We calculated mean nearest-neighbour distance and density for 10 crystals that contain cadmium. The method was revTPSS. The program was VASP 6.6.1. The results are listed below. Unlike the other columns, the mean atomic mass needs no calculation. It is fixed by the formula.

| crystal | structure | mean nearest-neighbour distance (Å) | density (g/cm³) | mean atomic mass (u) |
|---|---|---|---|---|
| ScCdAg2 | Heusler | 2.88 | 8.4 | 93 |
| CdAgSb | half-Heusler | 2.84 | 8.0 | 114 |
| CdPbSeS | R3m | 2.84 | 7.3 | 108 |
| CdTe | rock salt | 3.02 | 7.2 | 120 |
| CdSb | Pbca | 2.81 | 6.8 | 117 |
| Zn2CdHg2S5 | Imm2 | 2.42 | 5.7 | 80 |
| ZnCdTe2 | P-4m2 | 2.70 | 5.7 | 108 |
| In2CdS4 | spinel | 2.58 | 4.8 | 67 |
| Y2CdSe4 | P3m1 | 2.66 | 4.3 | 87 |
| MgCdSeS | P3m1 | 2.51 | 3.9 | 62 |

Where the mean nearest-neighbour distance is larger, the density is usually higher too. Y2CdSe4 and Zn2CdHg2S5 run against this tendency. The mean nearest-neighbour distance of Y2CdSe4 is larger, at 2.66 Å against 2.42 Å. Yet its density is lower, at 4.3 g/cm³ against 5.7 g/cm³.